Below are surface energy, band gap, electron affinity and ionisation energy of 13 films that contain zirconium, all computed with PBE using SIESTA 5.4.2.

```
crystal            crystal structure    film  surface energy (J/m²)  band gap (eV)  electron affinity (eV)  ionisation energy (eV)
Sr2ZrSnO6(100)                  I4/m  11.6 Å                  1.123          2.707                     3.0                   5.684
ZrHfC2(10-10)                   R-3m   3.8 Å                  2.834          0.377                     2.9                   3.311
ZrHfO4(001)                     P2_1  15.8 Å                  2.091          3.259                     1.1                   4.343
ZrTiO4(100)                     Pmma   3.9 Å                  0.645          2.823                     4.1                   6.943
ZrGeO4(100)                     Cmmm   6.6 Å                  0.535          1.522                     6.2                   7.749
Zr3VO8(001)                     Immm   6.8 Å                  0.490          0.324                     4.3                   4.590
ZrHfNi2Sn2(11-20)                R3m   4.3 Å                  1.810          0.325                     3.5                   3.873
ZrSiN2O(010)                      Cc   8.6 Å                  1.487          2.493                     3.3                   5.794
MgZrN2(10-10)                   R-3m   3.7 Å                  2.156          0.683                     2.8                   3.456
ZrSiC2(11-20)                    R3m   6.6 Å                  1.441          0.691                     2.6                   3.306
MgZrSb2(11-20)                  R-3m   4.0 Å                  0.602          0.946                     4.0                   4.943
ZrO2(001)                   P4_2/mnm   8.1 Å                  1.839          2.889                     2.0                   4.892
Zr2SiSnO8(100)                 I-4m2   6.8 Å                  0.512          2.316                     4.8                   7.096
```

A higher ionisation energy mostly goes with a larger electron affinity. One case against the tendency is ZrSiN2O(010) versus Zr3VO8(001): ionisation energy 5.794 eV against 4.590 eV, but electron affinity 3.3 eV against 4.3 eV, so the electron affinity of ZrSiN2O(010) is smaller. Mean ionisation energy: 5.886 eV for the 8 crystals that contain oxygen, 3.778 eV for the others.